## Density of states near the Fermi level, formation energy and mean nearest-neighbour distance of crystals of four elements

We calculated the density of states near the Fermi level, formation energy and mean nearest-neighbour distance of 12 crystals of four elements with r2SCAN, using the unnamed plane-wave code, and collected the results in the table.

| crystal | DOS within 0.2 eV of the Fermi level (states/eV per atom) | formation energy (eV/atom) | mean nearest-neighbour distance (Å) |
|---|---|---|---|
| NiPd2PtSi4 (Pm) | 0.271 | -0.54 | 2.3737 |
| La2Ti3AuSi4 (P-4m2) | 0.814 | -0.73 | 2.6939 |
| ZrTiSi2Ge2 (C2) | 0.333 | -0.45 | 2.6383 |
| HfNbVN3 (I4mm) | 0.519 | -1.39 | 2.1073 |
| NbVSiC (R3m) | 0.902 | -0.43 | 2.2176 |
| CuAgIrRu (P4mm) | 0.580 | 0.16 | 2.6332 |
| Ga3BP2N2 (P3m1) | 0.070 | 0.12 | 1.9848 |
| Nb2PtIrMo4 (Pm) | 1.016 | -0.23 | 2.5639 |
| TiAlCuRh (F-43m) | 0.748 | -0.68 | 2.6182 |
| Sr2MgReSe6 (Fm-3m) | 0.759 | -0.95 | 2.6983 |
| NaSc2AgTe4 (P4/mmm) | 0.234 | -1.00 | 2.9563 |
| KNaInHg (P4/nmm) | 0.531 | -0.12 | 3.4158 |

Compare the density of states near the Fermi level and mean nearest-neighbour distance columns: no clear pattern links them. The 3 crystals that contain niobium have a mean density of states near the Fermi level of 0.812 states/eV per atom, the others one of 0.482 states/eV per atom. The highest density of states near the Fermi level in the table belongs to Nb2PtIrMo4 (1.016 states/eV per atom), the lowest to Ga3BP2N2 (0.070 states/eV per atom).